For 18 crystals that contain bismuth, the formation energy, density and mean nearest-neighbour distance were computed with PBE+D3, using CP2K. The results are given in the table.

| crystal | structure | formation energy (eV/atom) | density (g/cm³) | mean nearest-neighbour distance (Å) |
|---|---|---|---|---|
| Bi4P | I4/mmm | 0.257 | 10.25 | 3.2044 |
| CuBi | NiAs type | 0.144 | 10.54 | 2.6991 |
| AlGaBi2 | R3m | 0.038 | 6.46 | 2.7790 |
| Bi4Sb4Te5SeS6 | Pm | −0.224 | 6.40 | 2.8444 |
| BiSbSe3 | Cm | −0.267 | 6.63 | 2.7358 |
| BiSbS3 | Cm | −0.318 | 5.59 | 2.5969 |
| Al3Ga4BiAs6 | I-4m2 | −0.323 | 4.91 | 2.5028 |
| BiSbSe3 | R3m | −0.330 | 6.69 | 2.8889 |
| Bi4TeS5 | C2/m | −0.349 | 6.77 | 2.8173 |
| Bi4TeSe3S2 | Cm | −0.350 | 7.21 | 2.8806 |
| Bi4TeSe5 | C2/m | −0.357 | 7.52 | 2.9355 |
| ZnCdBi4S8 | I-4 | −0.492 | 5.74 | 2.5596 |
| AgBiO3 | R-3 | −0.579 | 8.02 | 2.2018 |
| NaBiSe2 | Imma | −0.705 | 6.11 | 2.9574 |
| Bi4S3O3 | C2 | −0.719 | 7.67 | 2.4142 |
| Ba2ZnBi2 | Ibam | −0.764 | 6.54 | 3.1149 |
| Bi4TeSeO4 | Cmmm | −0.915 | 9.17 | 2.5668 |
| Si3Bi2O9 | P6_3/m | −2.160 | 5.39 | 1.7159 |

Of all the crystals listed, CuBi has the highest density, at 10.54 g/cm³. The lowest value belongs to Al3Ga4BiAs6, at 4.91 g/cm³. Knowing the density of a crystal in this table tells you little about its mean nearest-neighbour distance.